The following table gives calculated values of formation energy, volume per atom, band gap and lattice parameter c for 13 crystals of space group I4_1/a. The calculations were carried out in CP2K 2026.2 at the PBE level.

| crystal | formation energy (eV/atom) | volume per atom (Å³) | band gap (eV) | c (Å) |
|---|---|---|---|---|
| NiAg2O4 | -0.201 | 12.15 | 0.00 | 11.197 |
| LuVO4 | -2.950 | 11.66 | 2.49 | 11.136 |
| MoPbO4 | -1.821 | 15.72 | 2.67 | 12.417 |
| ZrTiO4 | -3.222 | 11.06 | 3.12 | 10.612 |
| BaWO4 | -2.739 | 17.40 | 4.82 | 12.879 |
| HfTaO4 | -2.950 | 11.04 | 0.00 | 10.319 |
| ZrHfS4 | -1.391 | 20.92 | 1.05 | 12.926 |
| YVO4 | -2.992 | 12.08 | 2.70 | 11.321 |
| TaBiO4 | -2.145 | 13.93 | 3.39 | 11.557 |
| NiAu2O4 | -0.251 | 12.31 | 0.00 | 11.168 |
| NiCu2O4 | -0.538 | 10.08 | 0.00 | 10.305 |
| CaSeO4 | -1.487 | 13.19 | 2.88 | 12.025 |
| BaTeO4 | -1.565 | 17.98 | 2.39 | 12.883 |

Crystals with a larger volume per atom tend to have a larger lattice parameter c as well, although the trend is not strict. Not all crystals follow the trend, as NiAu2O4 and YVO4 show. The volume per atom is larger for NiAu2O4 (12.31 Å³ versus 12.08 Å³), but the lattice parameter c of NiAu2O4, 11.168 Å, is smaller than that of YVO4, 11.321 Å. If only the 3 crystals that contain nickel are considered, the average lattice parameter c is 10.890 Å, whereas the other crystals give an average of 11.807 Å. The calculated lattice parameter c reaches its largest value for ZrHfS4, namely 12.926 Å, and its smallest for NiCu2O4, namely 10.305 Å. Along the series NiCu2O4 10.305 Å, NiAg2O4 11.197 Å, NiAu2O4 11.168 Å, in which a single element is replaced by the next heavier member of its group, the lattice parameter c does not change in one direction throughout.

The band gaps obtained here with PBE are likely smaller than measured ones, as is usual for this method.